**Calculated minimum optical phonon frequency, band gap, formation energy and maximum zone-centre phonon frequency without LO shift for crystals that contain caesium**

This table covers 10 crystals that contain caesium. Their minimum optical phonon frequency, band gap, formation energy and maximum zone-centre phonon frequency without LO shift come from PBEsol calculations run in VASP 6.6.1.

```json
[
  {"crystal": "CsInBrCl (P4mm)", "min. optical phonon at Γ (cm⁻¹)": -35, "band gap (eV)": 2.50, "formation energy (eV/atom)": -1.31, "max. phonon at Γ, no LO shift (cm⁻¹)": 133},
  {"crystal": "CsNaGeBr6 (F-43m)", "min. optical phonon at Γ (cm⁻¹)": -30, "band gap (eV)": 0.22, "formation energy (eV/atom)": -1.09, "max. phonon at Γ, no LO shift (cm⁻¹)": 213},
  {"crystal": "CsCd4P3 (R-3m)", "min. optical phonon at Γ (cm⁻¹)": 38, "band gap (eV)": 0.00, "formation energy (eV/atom)": -0.17, "max. phonon at Γ, no LO shift (cm⁻¹)": 273},
  {"crystal": "Cs2LaAgCl6 (Fm-3m)", "min. optical phonon at Γ (cm⁻¹)": -32, "band gap (eV)": 3.60, "formation energy (eV/atom)": -1.90, "max. phonon at Γ, no LO shift (cm⁻¹)": 288},
  {"crystal": "Cs2WCl6 (Fm-3m)", "min. optical phonon at Γ (cm⁻¹)": 50, "band gap (eV)": 0.00, "formation energy (eV/atom)": -1.43, "max. phonon at Γ, no LO shift (cm⁻¹)": 341},
  {"crystal": "ThCs2F6 (P-62m)", "min. optical phonon at Γ (cm⁻¹)": 40, "band gap (eV)": 6.40, "formation energy (eV/atom)": -3.61, "max. phonon at Γ, no LO shift (cm⁻¹)": 440},
  {"crystal": "Cs2PtF6 (P-3m1)", "min. optical phonon at Γ (cm⁻¹)": 55, "band gap (eV)": 2.61, "formation energy (eV/atom)": -2.19, "max. phonon at Γ, no LO shift (cm⁻¹)": 572},
  {"crystal": "Cs2TaNbO6 (Pmm2)", "min. optical phonon at Γ (cm⁻¹)": 63, "band gap (eV)": 1.89, "formation energy (eV/atom)": -2.60, "max. phonon at Γ, no LO shift (cm⁻¹)": 866},
  {"crystal": "Cs2ZnS2O6 (R-3m)", "min. optical phonon at Γ (cm⁻¹)": 79, "band gap (eV)": 3.87, "formation energy (eV/atom)": -1.63, "max. phonon at Γ, no LO shift (cm⁻¹)": 909},
  {"crystal": "Cs2AlAgH6 (Fm-3m)", "min. optical phonon at Γ (cm⁻¹)": -28, "band gap (eV)": 0.00, "formation energy (eV/atom)": -0.10, "max. phonon at Γ, no LO shift (cm⁻¹)": 1165}
]
```

Where the formation energy is higher, the band gap is usually smaller. Cs2ZnS2O6 and Cs2TaNbO6 run against this tendency: Cs2ZnS2O6 has the higher formation energy (-1.63 eV/atom against -2.60 eV/atom), yet its band gap is larger, 3.87 eV against 1.89 eV.

Negative entries among the phonon frequencies correspond to imaginary modes. A structure with an imaginary frequency is not stable in its present form.